### Entropy at 298 K and bulk modulus for a set of crystals that contain scandium

We calculated the entropy at 298 K and bulk modulus of 10 crystals that contain scandium. The method was LDA, and the program was VASP.

| crystal | entropy at 298 K (J/(K·mol of atoms)) | bulk modulus (GPa) |
|---|---|---|
| ScAlN2 (C2/m) | 13.0 | 195.4 |
| CuScO2 (R-3m) | 21.8 | 161.6 |
| ScP (rock salt) | 22.3 | 110.5 |
| ScAlN2 (P4/mmm) | 15.0 | 240.7 |
| ScN (rock salt) | 14.2 | 228.9 |
| ScSe (rock salt) | 33.7 | 99.0 |
| ScS (rock salt) | 25.7 | 118.9 |
| ScAl3N4 (Pm-3m) | 12.9 | 255.2 |
| Sc2AsP (P4/mmm) | 25.6 | 104.2 |
| ScAs (rock salt) | 28.6 | 99.2 |

In most cases, a crystal with a higher entropy at 298 K has a lower bulk modulus. This is a tendency, not a law. Among the departures from this tendency is ScAlN2 (P4/mmm). Its entropy at 298 K of 15.0 J/(K·mol of atoms) exceeds the 13.0 J/(K·mol of atoms) of ScAlN2 (C2/m), whereas its bulk modulus (240.7 GPa) is higher than the 195.4 GPa found for ScAlN2 (C2/m). Of the crystals here, 4 contain nitrogen. For them the mean entropy at 298 K is 13.8 J/(K·mol of atoms), against 26.3 J/(K·mol of atoms) for the others. Of all crystals here, ScSe has the highest entropy at 298 K. Its value is 33.7 J/(K·mol of atoms). The lowest entropy at 298 K belongs to ScAl3N4, with 12.9 J/(K·mol of atoms). In the series ScN 14.2 J/(K·mol of atoms), ScP 22.3 J/(K·mol of atoms), ScAs 28.6 J/(K·mol of atoms), one element moves down its group. The entropy at 298 K rises at each step.